We calculated the densities of states near the Fermi level for 11 crystals of three elements with SCAN in VASP 6.6.1, and the results are listed below. Before these calculations, the crystal structures had been relaxed with a different method, PBE. You do not need a calculation for the mean atomic mass: it comes straight from the formula.

| crystal | structure | mean atomic mass (u) | DOS within 0.2 eV of the Fermi level (states/eV per atom) |
|---|---|---|---|
| ZrTiC2 | P4/mmm | 40.8 | 0.132 |
| VPdSi2 | Pmc2_1 | 53.4 | 0.596 |
| NiPdSi2 | Pmc2_1 | 55.3 | 0.244 |
| LaFeS3 | cubic perovskite | 58.2 | 0.537 |
| ZrTiGe2 | Amm2 | 71.1 | 0.397 |
| ZrHfN2 | P4/mmm | 74.4 | 0.302 |
| Zn2PbP2 | P-4m2 | 80.0 | 0.453 |
| CuAg2Sn | P3m1 | 99.5 | 0.350 |
| ScNbTe3 | R-3 | 104.1 | 0.593 |
| SmSbTe | P4/nmm | 133.2 | 1.165 |
| InPt5P | P4/mmm | 160.2 | 0.201 |

The mean atomic mass does not follow the density of states near the Fermi level in any clear way for these crystals.